For 8 crystals that contain antimony, the minimum optical phonon frequency, elastic constant C12 and elastic constant C44 were calculated with PBE, using ABINIT. The results are collected in the table that follows.

| crystal | structure | min. optical phonon at Γ (cm⁻¹) | C12 (GPa) | C44 (GPa) |
|---|---|---|---|---|
| NbFeSb | half-Heusler | 201 | 92.8 | 64.3 |
| ScNiSb | half-Heusler | 195 | 59.3 | 64.6 |
| TaFeSb | half-Heusler | 176 | 98.3 | 74.7 |
| ScPdSb | half-Heusler | 162 | 76.0 | 54.3 |
| ScPtSb | half-Heusler | 150 | 83.5 | 61.8 |
| AlGaSbP | P3m1 | 63 | 38.2 | 28.7 |
| AlGaSbAs | P3m1 | 52 | 34.8 | 26.9 |
| K5AuSb2 | R-3m | 35 | 14.4 | 2.5 |

There is a general tendency for the elastic constant C44 to be higher where the minimum optical phonon frequency is higher. One departure from the rule concerns NbFeSb and TaFeSb. Although NbFeSb has the higher minimum optical phonon frequency (201 cm⁻¹, compared with 176 cm⁻¹), its elastic constant C44 of 64.3 GPa is lower than the 74.7 GPa of TaFeSb. A mean minimum optical phonon frequency of 169 cm⁻¹ is found for the 3 entries that contain scandium, compared with 105 cm⁻¹ for the rest.